In this section we turn to 11 crystals of space group Pm-3m, whose densities were calculated with BLYP using VASP and are set out in the table below. The mean atomic mass is listed alongside the calculated values, although it follows simply from the composition given by the formula.

| crystal | mean atomic mass (u) | density (g/cm³) |
|---|---|---|
| Sr | 87.62 | 2.3 |
| Sc | 44.96 | 2.8 |
| Sr3SnO | 79.51 | 4.6 |
| Zn | 65.38 | 5.3 |
| As | 74.92 | 5.6 |
| Te | 127.60 | 5.9 |
| Sn | 118.71 | 6.2 |
| Lu | 174.97 | 8.5 |
| Mo | 95.95 | 8.6 |
| W | 183.84 | 15.9 |
| Pt | 195.08 | 16.8 |

Among these crystals the density is highest for Pt, at 16.8 g/cm³, and lowest for Sr, at 2.3 g/cm³. A tendency can be seen between the two properties, in that a higher density usually comes with a higher mean atomic mass. Compare Zn and Sr. Although the density of Zn is higher (5.3 g/cm³ against 2.3 g/cm³), its mean atomic mass (65.38 u) is lower than the 87.62 u of Sr. Density is the ratio of mean atomic mass to volume per atom, and in the comparison of Sr with Zn the denominator decides the matter. Each atom of Sr occupies 62.40 Å³, against 20.43 Å³ in Zn, which more than offsets the greater mass of the atoms of Sr. The comparison of Mo with Te also runs against the trend. With a density of 8.6 g/cm³, Mo exceeds the 5.9 g/cm³ of Te and thus has the higher density, but its mean atomic mass (95.95 u) is lower than the value of 127.60 u obtained for Te. That Te is less dense than Mo despite its heavier atoms follows from the room those atoms occupy. The volume per atom is 35.84 Å³ for Te, compared with 18.52 Å³ for Mo, and because density equals mean atomic mass over volume per atom, this is the whole reason. Lu and Mo have nearly the same density, 8.5 g/cm³ and 8.6 g/cm³, but their mean atomic masses differ clearly, at 174.97 u and 95.95 u.